### Computed lattice parameter b and mean nearest-neighbour distance for crystals of space group Immm that contain selenium

Below are the lattice parameter b and mean nearest-neighbour distance of 17 crystals of space group Immm that contain selenium, obtained from PBEsol calculations in GPAW. The mean atomic mass is not a calculated result but follows directly from the chemical formula.

| crystal | b (Å) | mean nearest-neighbour distance (Å) | mean atomic mass (u) |
|---|---|---|---|
| Hf2SeN2 | 4.12 | 2.248 | 92.8 |
| Zn2BeSe3 | 5.17 | 2.527 | 62.8 |
| Zn2HgSe3 | 5.40 | 2.625 | 94.7 |
| Zn2SnSe3 | 5.59 | 2.658 | 81.1 |
| Ge3Se2S | 5.49 | 2.715 | 68.0 |
| Y3SeS2 | 5.53 | 2.722 | 68.3 |
| Y3Se2S | 5.59 | 2.745 | 76.1 |
| Ge2SnSe3 | 5.70 | 2.790 | 83.5 |
| MgPb2Se2S | 5.96 | 2.790 | 104.8 |
| Ge2PbSe3 | 5.77 | 2.791 | 98.2 |
| Al2GaInTe3Se | 5.84 | 2.815 | 87.5 |
| Ge2SnTeSe2 | 5.87 | 2.825 | 91.6 |
| AlGaIn2Te3Se | 5.95 | 2.856 | 98.5 |
| LaY2Se3 | 5.82 | 2.858 | 92.3 |
| Sn3Se2S | 5.88 | 2.908 | 91.0 |
| SnPb2Se2S | 5.99 | 2.949 | 120.5 |
| Pb3Se2S | 6.03 | 2.987 | 135.3 |

Ordered by lattice parameter b, the crystals fall roughly into the same order of mean nearest-neighbour distance. The trend does not hold for MgPb2Se2S relative to LaY2Se3. The lattice parameter b is larger for MgPb2Se2S (5.96 Å) than for LaY2Se3 (5.82 Å), while the mean nearest-neighbour distance is smaller for MgPb2Se2S (2.790 Å) than for LaY2Se3 (2.858 Å).